The following table gives the densities of states near the Fermi level of 6 crystals that contain gold, as calculated in FLEUR with WC. Structural relaxation was done in advance with r2SCAN, and these calculations start from the relaxed structures. No calculation was needed for the mean atomic mass, since it follows from the formula.

```
crystal           mean atomic mass (u)  DOS within 0.2 eV of the Fermi level (states/eV per atom)
In4AuPd (P4/mmm)                127.11                                                      0.343
Au5Sn (R32)                     183.93                                                      0.284
Ag6AuPd (P4/mmm)                118.83                                                      0.235
In4Au (Ccce)                    131.25                                                      0.395
Be4CdAu3 (R3)                    92.42                                                      0.208
MgBe4Au3 (R3)                    81.41                                                      0.192
```

Of the crystals in the table, In4Au has the highest density of states near the Fermi level, at 0.395 states/eV per atom, and MgBe4Au3 has the lowest, at 0.192 states/eV per atom. In most cases, a higher density of states near the Fermi level goes together with a higher mean atomic mass. Comparing In4AuPd with Au5Sn shows an exception. The density of states near the Fermi level of In4AuPd is higher (0.343 states/eV per atom against 0.284 states/eV per atom), while its mean atomic mass is lower (127.11 u against 183.93 u).